Calculated quantities: lattice parameter a, elastic constant C11 and elastic constant C44. Set: 15 crystals with the Heusler structure. Method: SevenNet-l3i5. Program: SevenNet.

```json
[
  {"crystal": "LiAg2Bi", "a (Å)": 6.94, "C11 (GPa)": 45, "C44 (GPa)": 4.09},
  {"crystal": "ErYCu2", "a (Å)": 6.91, "C11 (GPa)": 107, "C44 (GPa)": 23.84},
  {"crystal": "YInCu2", "a (Å)": 6.65, "C11 (GPa)": 115, "C44 (GPa)": 28.68},
  {"crystal": "AgPd2Sn", "a (Å)": 6.51, "C11 (GPa)": 114, "C44 (GPa)": 43.73},
  {"crystal": "Cu2AgSn", "a (Å)": 6.38, "C11 (GPa)": 92, "C44 (GPa)": 24.66},
  {"crystal": "CoRu2Sn", "a (Å)": 6.17, "C11 (GPa)": 239, "C44 (GPa)": 69.65},
  {"crystal": "AlRu2W", "a (Å)": 6.15, "C11 (GPa)": 273, "C44 (GPa)": 89.53},
  {"crystal": "Ni2PdSn", "a (Å)": 6.10, "C11 (GPa)": 126, "C44 (GPa)": 55.71},
  {"crystal": "LiPd2Ge", "a (Å)": 6.09, "C11 (GPa)": 130, "C44 (GPa)": 46.88},
  {"crystal": "TaFe2W", "a (Å)": 6.07, "C11 (GPa)": 228, "C44 (GPa)": 79.33},
  {"crystal": "MnCo2Sb", "a (Å)": 6.02, "C11 (GPa)": 160, "C44 (GPa)": 78.62},
  {"crystal": "Ni2CuSn", "a (Å)": 5.97, "C11 (GPa)": 148, "C44 (GPa)": 69.83},
  {"crystal": "GaFe2Ru", "a (Å)": 5.94, "C11 (GPa)": 134, "C44 (GPa)": 34.20},
  {"crystal": "ZnFe2Ru", "a (Å)": 5.92, "C11 (GPa)": 153, "C44 (GPa)": 56.09},
  {"crystal": "AlFe2Mo", "a (Å)": 5.85, "C11 (GPa)": 272, "C44 (GPa)": 78.02}
]
```

Crystals with a higher elastic constant C11 mostly have a smaller lattice parameter a. Compare AlRu2W (elastic constant C11 273 GPa, lattice parameter a 6.15 Å) with GaFe2Ru (elastic constant C11 134 GPa, lattice parameter a 5.94 Å). Here the crystal with the higher elastic constant C11 has the larger lattice parameter a. The largest lattice parameter a in the table belongs to LiAg2Bi (6.94 Å), the smallest to AlFe2Mo (5.85 Å).